The effective electron mass, effective hole mass, ionisation energy and mean nearest-neighbour distance given below for 14 sheets that contain tellurium were obtained from r2SCAN+D3(BJ) calculations performed with VASP.

| crystal | form | electron mass (mₑ) | hole mass (mₑ) | ionisation energy (eV) | mean nearest-neighbour distance (Å) |
|---|---|---|---|---|---|
| As2Te3 | 2 layers | 0.09 | 0.24 | 4.827 | 2.7025 |
| CrGeTe3 | 2 layers | 0.32 | 0.24 | 5.169 | 2.5840 |
| GaTeCl | single layer | 0.31 | 0.30 | 6.826 | 2.3257 |
| InSiTe3 | single layer | 0.35 | 0.34 | 5.479 | 2.5688 |
| Bi2Te2S | single layer | 0.11 | 0.35 | 5.649 | 3.0159 |
| BiSbTe3 | single layer | 0.11 | 0.39 | 5.314 | 3.0141 |
| Bi2Te3 | 3 layers | 0.10 | 0.42 | 5.204 | 3.0975 |
| W2TeSe3 | 2 layers | 0.65 | 0.42 | 5.328 | 2.5624 |
| Sn4TeSe4S3 | single layer | 0.32 | 0.44 | 6.250 | 2.6563 |
| WTeSe | single layer | 0.36 | 0.50 | 4.986 | 2.6028 |
| BiSb3Te2Se4 | single layer | 0.12 | 0.72 | 5.756 | 2.8131 |
| HgPbTe2 | 2 layers | 0.07 | 0.74 | 5.426 | 2.8895 |
| Sb2Te2Se | 2 layers | 0.12 | 1.74 | 4.953 | 2.9492 |
| InTe | 2 layers | 0.32 | 1.90 | 5.299 | 2.8148 |

W2TeSe3 shows the largest effective electron mass of all entries, 0.65 mₑ. At the other end of the range lies HgPbTe2, with 0.07 mₑ. As a rule, though not in every case, the effective electron mass is smaller for crystals whose mean nearest-neighbour distance is larger. A comparison of WTeSe and GaTeCl runs against this tendency. WTeSe has the larger mean nearest-neighbour distance of the two (2.6028 Å against 2.3257 Å), while its effective electron mass (0.36 mₑ) is larger than that of GaTeCl (0.31 mₑ).